Band gap, lattice parameter a and density in a set of crystals of space group I4/m that contain oxygen

The table below lists the band gap, lattice parameter a and density of 9 crystals of space group I4/m that contain oxygen, as calculated with AM05 in SIESTA 5.4.2. The mean atomic mass is not a result of the calculations but follows directly from the chemical formula.

\begin{tabular}{lrrrr}
\hline
crystal & mean atomic mass (u) & band gap (eV) & a (Å) & density (g/cm³) \\
\hline
Sr2TiNbO6 & 41 & 0.0 & 5.599 & 5.49 \\
Sr2HfRuO6 & 55 & 0.0 & 5.631 & 7.16 \\
Sr2ZrTiO6 & 41 & 2.6 & 5.635 & 5.30 \\
Sr2ZrNbO6 & 46 & 0.0 & 5.709 & 5.65 \\
Sr2HfSnO6 & 57 & 3.9 & 5.721 & 6.98 \\
Sr2ZrNbS2O4 & 49 & 0.0 & 5.762 & 4.90 \\
Sr2ZrHfS2O4 & 57 & 2.3 & 5.789 & 5.61 \\
Sr2ZrSnS2O4 & 51 & 2.2 & 5.800 & 5.01 \\
Sr2HfPbO6 & 66 & 2.0 & 5.804 & 7.66 \\
\hline
\end{tabular}

Among the crystals in the table, Sr2HfPbO6 has the largest lattice parameter a, at 5.804 Å, while Sr2TiNbO6 has the smallest, at 5.599 Å. A larger lattice parameter a is usually accompanied by a higher mean atomic mass in this table. Not every pair follows the trend. Sr2ZrSnS2O4, whose lattice parameter a is larger than that of Sr2HfSnO6 (5.800 Å versus 5.721 Å), has a mean atomic mass of 51 u, which is lower than the 57 u found for Sr2HfSnO6. The same irregularity appears in the comparison of Sr2ZrNbO6 with Sr2HfRuO6, where Sr2ZrNbO6 combines the larger lattice parameter a (5.709 Å, against 5.631 Å) with a mean atomic mass that is lower (46 u, against 55 u). Those 3 crystals in the table that contain sulfur average 5.784 Å in lattice parameter a, while the others average 5.683 Å. With lattice parameters a of 5.631 Å and 5.635 Å, Sr2HfRuO6 and Sr2ZrTiO6 are almost alike in this respect, whereas their mean atomic masses, 55 u and 41 u, are clearly apart.

With AM05, band gaps typically come out smaller than measured.